Calculated maximum atomic spin moment, band gap and formation energy of crystals that contain lanthanum

We calculated the maximum atomic spin moment, band gap and formation energy for 8 crystals that contain lanthanum using r2SCAN in VASP 6.6.1, and the results are gathered in the table. The mean atomic mass in the table is taken from the formula, not from the calculations.

| crystal | structure | max. spin moment of an atom (μB) | mean atomic mass (u) | band gap (eV) | formation energy (eV/atom) |
|---|---|---|---|---|---|
| LaMnAsO | P4/nmm | 3.981 | 71.2 | 1.0 | −2.24 |
| LaAl2FeO6 | P4/mmm | 3.953 | 34.5 | 0.0 | −2.73 |
| La2CrNiO6 | Fm-3m | 2.402 | 48.5 | 0.0 | −2.82 |
| LaCrTeO6 | P-31m | 2.387 | 46.1 | 0.0 | −2.12 |
| Ba2LaRuO6 | C2/m | 2.099 | 61.1 | 1.0 | −2.71 |
| La2TiNiO6 | Fm-3m | 1.629 | 48.0 | 2.0 | −3.19 |
| LaTiAl2O6 | Imm2 | 0.907 | 33.7 | 0.7 | −3.33 |
| LaTiTaNbO8 | P2 | 0.831 | 49.1 | 0.4 | −3.25 |

Of all entries, LaCrTeO6 has the highest formation energy (−2.12 eV/atom) and LaTiAl2O6 has the lowest formation energy (−3.33 eV/atom). Crystals with a larger maximum atomic spin moment tend to have a higher formation energy as well, though the trend has exceptions. A case that breaks the pattern is LaAl2FeO6. Its maximum atomic spin moment of 3.953 μB is larger than the 2.387 μB of LaCrTeO6, and yet its formation energy, at −2.73 eV/atom, is lower than the −2.12 eV/atom of LaCrTeO6. The same kind of exception appears for La2CrNiO6 and Ba2LaRuO6. The maximum atomic spin moment of La2CrNiO6 is larger (2.402 μB against 2.099 μB for Ba2LaRuO6), and still its formation energy is lower, with −2.82 eV/atom compared with −2.71 eV/atom. The maximum atomic spin moment barely separates La2CrNiO6 from LaCrTeO6, 2.402 μB against 2.387 μB, while the formation energy does: −2.82 eV/atom for La2CrNiO6 and −2.12 eV/atom for LaCrTeO6.